This section looks at 14 crystals that contain carbon. For each of them, the minimum optical phonon frequency, elastic constant C12 and Young's modulus were calculated with PET-OMAD-S, using UPET.

```json
[
  {"crystal": "HfNbCN", "structure": "P4/mmm", "min. optical phonon at Γ (cm⁻¹)": 160, "C12 (GPa)": 223, "Young's modulus (GPa)": 386.9},
  {"crystal": "Zr2HfC3", "structure": "I4/mmm", "min. optical phonon at Γ (cm⁻¹)": 134, "C12 (GPa)": 176, "Young's modulus (GPa)": 360.4},
  {"crystal": "AlWAsC", "structure": "P3m1", "min. optical phonon at Γ (cm⁻¹)": 83, "C12 (GPa)": 175, "Young's modulus (GPa)": 69.1},
  {"crystal": "HfV2SiC4", "structure": "P3m1", "min. optical phonon at Γ (cm⁻¹)": 86, "C12 (GPa)": 171, "Young's modulus (GPa)": 192.1},
  {"crystal": "Ta2NbCN2", "structure": "P-6m2", "min. optical phonon at Γ (cm⁻¹)": 117, "C12 (GPa)": 168, "Young's modulus (GPa)": 436.5},
  {"crystal": "VMoC", "structure": "I-4m2", "min. optical phonon at Γ (cm⁻¹)": 143, "C12 (GPa)": 143, "Young's modulus (GPa)": 210.4},
  {"crystal": "ZrHf2C2N", "structure": "P-3m1", "min. optical phonon at Γ (cm⁻¹)": 102, "C12 (GPa)": 124, "Young's modulus (GPa)": 397.9},
  {"crystal": "ScTiCN", "structure": "R3m", "min. optical phonon at Γ (cm⁻¹)": 221, "C12 (GPa)": 105, "Young's modulus (GPa)": 393.7},
  {"crystal": "V2AlC", "structure": "R-3m", "min. optical phonon at Γ (cm⁻¹)": 177, "C12 (GPa)": 93, "Young's modulus (GPa)": 192.9},
  {"crystal": "NbSi4C5", "structure": "P3m1", "min. optical phonon at Γ (cm⁻¹)": 67, "C12 (GPa)": 87, "Young's modulus (GPa)": 173.5},
  {"crystal": "NbGaGeC", "structure": "R3m", "min. optical phonon at Γ (cm⁻¹)": 45, "C12 (GPa)": 81, "Young's modulus (GPa)": 46.3},
  {"crystal": "Ti3CdC", "structure": "Pm-3m", "min. optical phonon at Γ (cm⁻¹)": 159, "C12 (GPa)": 70, "Young's modulus (GPa)": 231.7},
  {"crystal": "Si5Ge4Sn3C4", "structure": "P3m1", "min. optical phonon at Γ (cm⁻¹)": 34, "C12 (GPa)": 60, "Young's modulus (GPa)": 121.6},
  {"crystal": "Si9C", "structure": "I-4m2", "min. optical phonon at Γ (cm⁻¹)": 101, "C12 (GPa)": 48, "Young's modulus (GPa)": 145.6}
]
```

ScTiCN has the highest minimum optical phonon frequency in the table (221 cm⁻¹), while the lowest minimum optical phonon frequency belongs to Si5Ge4Sn3C4 (34 cm⁻¹). The Young's modulus and the minimum optical phonon frequency seem to follow each other: in most cases, a crystal with a higher Young's modulus also has a higher minimum optical phonon frequency. ZrHf2C2N and V2AlC go against this tendency. ZrHf2C2N has the higher Young's modulus of the two (397.9 GPa against 192.9 GPa), but its minimum optical phonon frequency (102 cm⁻¹) is lower than that of V2AlC (177 cm⁻¹). ZrHf2C2N and ScTiCN have nearly the same Young's modulus (397.9 GPa and 393.7 GPa), but their minimum optical phonon frequency is clearly different, 102 cm⁻¹ for ZrHf2C2N and 221 cm⁻¹ for ScTiCN.